### Calculated band gap, formation energy and effective hole mass of crystals of space group I-4m2

This table gives band gap, formation energy and effective hole mass for 8 crystals of space group I-4m2. Calculations done in SIESTA 5.4.2 at the optB88-vdW level.

```
crystal	band gap (eV)	formation energy (eV/atom)	hole mass (mₑ)
Al3BiSb2	0.6	-0.182	0.097
Al3Sb2As	1.0	-0.357	0.171
Zn2HgSe2S	0.5	-0.659	0.146
Cd3Se2S	0.6	-0.670	0.193
Zn2CdSe2S	1.1	-0.761	0.245
MgZn2Se2S	2.0	-1.046	0.374
ZrHfSiGeO8	4.5	-3.119	2.610
Hf2SiGeO8	4.4	-3.135	2.598
```

Trend: larger effective hole mass, lower formation energy. It holds for most rows, not all. Al3Sb2As is an exception with respect to Zn2HgSe2S. Its effective hole mass is larger (0.171 mₑ against 0.146 mₑ), but its formation energy is higher (−0.357 eV/atom against −0.659 eV/atom). For formation energy, Al3BiSb2 is at the top with −0.182 eV/atom and Hf2SiGeO8 at the bottom with −3.135 eV/atom.